## Crystals of space group Fmm2 that contain boron and their computed maximum zone-centre phonon frequency without LO shift and lattice parameter b

The values of maximum zone-centre phonon frequency without LO shift and lattice parameter b below were calculated, not measured. They cover 11 crystals of space group Fmm2 that contain boron and were obtained with PET-OMat-S in UPET.

```
crystal    max. phonon at Γ, no LO shift (cm⁻¹)   b (Å)
FeCoPd2B2                                   440  7.3309
Fe3PdB2                                     479  7.3660
Fe2NiPdB2                                   483  7.2889
FeNi3B2                                     492  7.1023
Co3PdB2                                     493  7.2630
Fe3PtB2                                     498  7.3159
CoNi2PtB2                                   501  7.2063
Fe2NiRuB2                                   509  7.1713
FeCo2NiB2                                   513  7.1185
Fe2CoNiB2                                   528  7.0353
Fe3CoB2                                     541  7.1275
```

The lattice parameter b and the maximum zone-centre phonon frequency without LO shift tend to move in opposite directions. CoNi2PtB2 and FeNi3B2 go against the tendency. The lattice parameter b is larger for CoNi2PtB2, at 7.2063 Å against 7.1023 Å. Its maximum zone-centre phonon frequency without LO shift is still higher, at 501 cm⁻¹ against 492 cm⁻¹. Averaged over the 4 crystals that contain palladium, the maximum zone-centre phonon frequency without LO shift is 474 cm⁻¹. The remaining crystals give 512 cm⁻¹.